The table lists 11 crystals that contain nitrogen with their minimum optical phonon frequency, mean nearest-neighbour distance and density. All values come from PET-OMAD-S calculations run in UPET 0.3.1.

```
crystal             min. optical phonon at Γ (cm⁻¹)  mean nearest-neighbour distance (Å)  density (g/cm³)
ZnSiN2 (P-6m2)                                 -396                                1.922             5.06
YScN2 (Pmmn)                                    147                                2.285             5.28
Ga3In3As2N4 (P3m1)                               40                                2.169             6.20
GaIn2AsN2 (Imm2)                                 74                                2.164             6.36
Ti2NbN2 (R3m)                                   119                                2.105             6.37
Ti2MoCN2 (Imm2)                                 172                                2.092             6.64
Ga3BiN2 (I-4m2)                                  25                                2.154             7.35
Hf2SN (P4/mmm)                                  -58                                2.413            11.90
Hf4CN2 (I-4m2)                                  130                                2.228            13.46
TaWMoN3 (P-6m2)                                  56                                2.172            13.62
Ta3WN4 (P-3m1)                                   92                                2.196            15.51
```

Now compare the density with the minimum optical phonon frequency. In this table there is no clear relation between them. Ti2MoCN2 has the highest minimum optical phonon frequency here, 172 cm⁻¹. ZnSiN2 has the lowest, -396 cm⁻¹.

If you see a negative phonon frequency below, read it as imaginary. Imaginary frequencies mean the structure is not stable. It would not stay in this form. These numbers do not show which crystals can actually be made. A few of them exist only on paper.